Values of effective hole mass and density for crystals of four elements

For 6 crystals of four elements, the table gives the effective hole mass and density as calculated with r2SCAN in the unnamed plane-wave code.

| crystal | structure | hole mass (mₑ) | density (g/cm³) |
|---|---|---|---|
| Be2InCuS4 | I-42m | 0.605 | 3.826 |
| SrCaCd4P4 | C2/m | 0.211 | 5.012 |
| Zn3CdTe2Se2 | Cmm2 | 0.245 | 5.527 |
| LaScTa2Se8 | Cm | 2.289 | 5.789 |
| V2BiSbO8 | P422 | 0.353 | 6.342 |
| ZrHf2SnSe8 | I-42m | 0.494 | 6.844 |

Of the crystals listed, ZrHf2SnSe8 has the highest density, at 6.844 g/cm³, and Be2InCuS4 the lowest density, at 3.826 g/cm³. No evident pattern links the effective hole mass to the density among these crystals.